The table lists the mean nearest-neighbour distance and elastic constant C12 of 17 crystals with the Heusler structure that contain ruthenium, calculated with PET-OMAD-S in UPET.

```
crystal  mean nearest-neighbour distance (Å)  C12 (GPa)
RuWMo2                                 2.694        245
RuWSi2                                 2.577        191
TiTaRu2                                2.681        189
AlCu2Ru                                2.530        188
TiNbRu2                                2.681        184
RuWGe2                                 2.649        174
AlGaRu2                                2.582        163
Ga2IrRu                                2.598        158
V2RuW                                  2.606        158
Ga2CoRu                                2.529        152
TaAlRu2                                2.650        147
Al2NiRu                                2.526        144
Ga2RhRu                                2.585        143
TiAlRu2                                2.606        136
LiZn2Ru                                2.566        111
LuRu2Sn                                2.796        105
LiCd2Ru                                2.762         94
```

The mean nearest-neighbour distance is largest for LuRu2Sn (2.796 Å) and smallest for Al2NiRu (2.526 Å). Here the mean nearest-neighbour distance and the elastic constant C12 do not vary together in any recognizable way.